The table lists the band gap, electron affinity and ionisation energy of 6 sheets that contain lead. All values come from calculations with LAK in VASP 6.6.1. The calculations use crystal structures relaxed beforehand with another method, PBEsol.

| crystal | band gap (eV) | electron affinity (eV) | ionisation energy (eV) |
|---|---|---|---|
| PbO | 3.0 | 1.8 | 4.792 |
| Pb4SO3 | 1.8 | 2.5 | 4.301 |
| PbS | 1.6 | 2.8 | 4.358 |
| Pb2SO | 1.5 | 2.8 | 4.291 |
| Pb4S3O | 1.1 | 2.9 | 3.950 |
| PbP | 0.9 | 4.7 | 5.638 |

PbO shows the largest band gap in the table, at 3.0 eV, while PbP shows the smallest band gap, at 0.9 eV. The table shows a tendency for the electron affinity to be smaller when the band gap is larger.